## Table of lattice parameter c and bulk modulus for crystals of space group P-31m

For 6 crystals of space group P-31m, the lattice parameter c and bulk modulus were calculated with PBEsol using the unnamed plane-wave code and are given below.

<table>
<tr><th>crystal</th><th>c (Å)</th><th>bulk modulus (GPa)</th></tr>
<tr><td>Pd2Pt7</td><td>6.767</td><td>272</td></tr>
<tr><td>Nb5MoN6</td><td>5.786</td><td>339</td></tr>
<tr><td>NbMoN2</td><td>5.709</td><td>355</td></tr>
<tr><td>Li2ZrF6</td><td>4.638</td><td>60</td></tr>
<tr><td>Li2HfF6</td><td>4.622</td><td>60</td></tr>
<tr><td>Li2NbF6</td><td>4.592</td><td>60</td></tr>
</table>

- Crystals with a larger lattice parameter c mostly have a higher bulk modulus as well.
- The tendency fails for Pd2Pt7 and NbMoN2. Although Pd2Pt7 has the larger lattice parameter c, 6.767 Å against 5.709 Å, its bulk modulus of 272 GPa is lower than the 355 GPa of NbMoN2.
- Among these crystals, the lattice parameter c is largest for Pd2Pt7, at 6.767 Å, and smallest for Li2NbF6, at 4.592 Å.
- The mean lattice parameter c is 4.617 Å for the 3 crystals that contain fluorine and 6.087 Å for all others.